Crystals of space group I4/mmm that contain copper: density of states near the Fermi level and lattice parameter a

The table lists the density of states near the Fermi level and lattice parameter a of 10 crystals of space group I4/mmm that contain copper, calculated with LDA in GPAW.

```
crystal,DOS within 0.2 eV of the Fermi level (states/eV per atom),a (Å)
LaCu2Ge2,0.3,4.1470
CaCu2Si2,0.3,3.9736
AlCu3,0.3,3.5651
CuAgSn,0.3,4.0739
SrCu2Si2,0.3,4.1076
Cu3Pt,0.3,3.6756
NiCu3,0.4,3.5197
Hf2Cu,0.5,3.1109
KCu2Se2,0.5,3.8350
CuPt2,1.2,2.6977
```

LaCu2Ge2 has the largest lattice parameter a in the table (4.1470 Å). The smallest lattice parameter a is found for CuPt2 (2.6977 Å). In most of the table, where the density of states near the Fermi level is higher, the lattice parameter a is smaller. Compare KCu2Se2 (density of states near the Fermi level 0.5 states/eV per atom, lattice parameter a 3.8350 Å) with AlCu3 (density of states near the Fermi level 0.3 states/eV per atom, lattice parameter a 3.5651 Å). The density of states near the Fermi level is higher for KCu2Se2, but the lattice parameter a is larger, contrary to the tendency.